This section reports calculated gap between filled and empty levels and substitution energy for 10 point defects in crystals that contain sulfur. All values come from PBEsol calculations carried out in the unnamed plane-wave code.

```
crystal     crystal structure                            defect  gap between filled and empty levels (eV)  substitution energy (eV)
PtGeSe2S2                   –  I-doped, sheet, cell of 36 atoms                                      0.00                      0.62
Ga2S3                      Cc        Pb-doped, cell of 30 atoms                                      0.09                      2.05
ZnS               zinc blende        Bi-doped, cell of 32 atoms                                      0.00                      3.88
BaTiS4                   C2/c        Zr-doped, cell of 48 atoms                                      1.29                     -0.49
SnS2                    Fd-3m        Si-doped, cell of 24 atoms                                      0.84                     -0.33
CuCSN                     R3m        Br-doped, cell of 32 atoms                                      0.00                      3.06
Mg2Zn3S5                  R3m        Sb-doped, cell of 40 atoms                                      0.00                      4.59
Cd3SeS2                    Cm        Te-doped, cell of 36 atoms                                      0.72                      0.57
Zn3Cd2Se4S                R3m        Mg-doped, cell of 40 atoms                                      0.81                     -1.48
CuInS2                  P-4m2        Cd-doped, cell of 32 atoms                                      0.00                      0.28
```

As a rule, though not without exceptions, the crystals with a larger gap between filled and empty levels are those with a lower substitution energy. An exception is Pb-doped Ga2S3 compared with Cd-doped CuInS2: although the gap between filled and empty levels of Pb-doped Ga2S3 is larger (0.09 eV against 0.00 eV), its substitution energy is higher (2.05 eV against 0.28 eV).

All defects are taken as neutral, with energies referred to exchange of atoms with the pure elements.